The following table gives mean nearest-neighbour distance and surface energy for 8 films with (001) faces that contain oxygen. Each value is a calculated one. The method is SevenNet-0, and the program is SevenNet 0.13.0.

```
crystal      crystal structure    film  mean nearest-neighbour distance (Å)  surface energy (J/m²)
LaInO3(001)               Pnma   8.7 Å                                 2.19                  0.970
TiO2(001)             I4_1/amd   4.9 Å                                 1.94                  0.987
ZnWO4(001)                P2/c  10.0 Å                                 1.89                  0.919
HfGeO4(001)             I4_1/a  10.4 Å                                 1.85                  0.918
BiAsO4(001)             I4_1/a   5.9 Å                                 1.84                  0.427
VO2(001)                rutile   5.7 Å                                 1.78                  0.970
ZrSiO4(001)             I4_1/a  10.6 Å                                 1.75                  0.824
SiO2(001)             P4_12_12   8.9 Å                                 1.60                  1.903
```

Knowing the mean nearest-neighbour distance of a crystal here says little about its surface energy. The mean nearest-neighbour distance ranges from 1.60 Å for SiO2(001) to 2.19 Å for LaInO3(001).